**Computed band gap, mean nearest-neighbour distance and surface energy across films with (100) faces**

Below are the band gap, mean nearest-neighbour distance and surface energy for 16 films with (100) faces, calculated with r2SCAN+rVV10 as implemented in the unnamed plane-wave code.

| crystal | crystal structure | film | band gap (eV) | mean nearest-neighbour distance (Å) | surface energy (J/m²) |
|---|---|---|---|---|---|
| WO3(100) | P4/ncc | 10.5 Å | 1.8 | 1.78 | 1.06 |
| BiVO4(100) | P4/nbm | 11.2 Å | 2.0 | 1.81 | 0.43 |
| TiGeO4(100) | Cmmm | 12.8 Å | 2.0 | 1.85 | 0.98 |
| ZrTiO4(100) | Pmma | 3.9 Å | 3.3 | 1.90 | 0.92 |
| KLaTiO4(100) | P4/nmm | 5.7 Å | 2.8 | 2.09 | 1.18 |
| ZrTi5N6(100) | C2/m | 6.4 Å | 0.0 | 2.09 | 1.99 |
| Ba2CuO3(100) | Immm | 7.5 Å | 0.0 | 2.11 | 1.20 |
| CoAuSi2(100) | Pmn2_1 | 7.0 Å | 0.0 | 2.27 | 1.68 |
| Cu2GeTeS2(100) | Imm2 | 7.8 Å | 0.5 | 2.28 | 0.52 |
| NiPdSi2(100) | Pmn2_1 | 6.8 Å | 0.0 | 2.28 | 1.91 |
| CeCo2Si2(100) | I4/mmm | 7.8 Å | 0.0 | 2.35 | 2.17 |
| Ga3As2P(100) | I-4m2 | 8.0 Å | 1.3 | 2.38 | 0.90 |
| NiRuGe2(100) | P2_1 | 4.8 Å | 0.0 | 2.40 | 1.74 |
| TiSi(100) | Pnma | 16.3 Å | 0.0 | 2.46 | 2.72 |
| Sr3SiO(100) | Pnma | 7.1 Å | 0.3 | 2.59 | 0.71 |
| InTlS2(100) | I4/mcm | 3.9 Å | 1.8 | 2.67 | 0.36 |

TiSi(100) has the highest surface energy in the table at 2.72 J/m², while InTlS2(100) has the lowest at 0.36 J/m². There is a general tendency for the surface energy to be lower where the band gap is larger, with some exceptions. This does not hold for KLaTiO4(100) and Cu2GeTeS2(100): the band gap of KLaTiO4(100) is larger (2.8 eV compared with 0.5 eV), but its surface energy is higher, 1.18 J/m² against 0.52 J/m².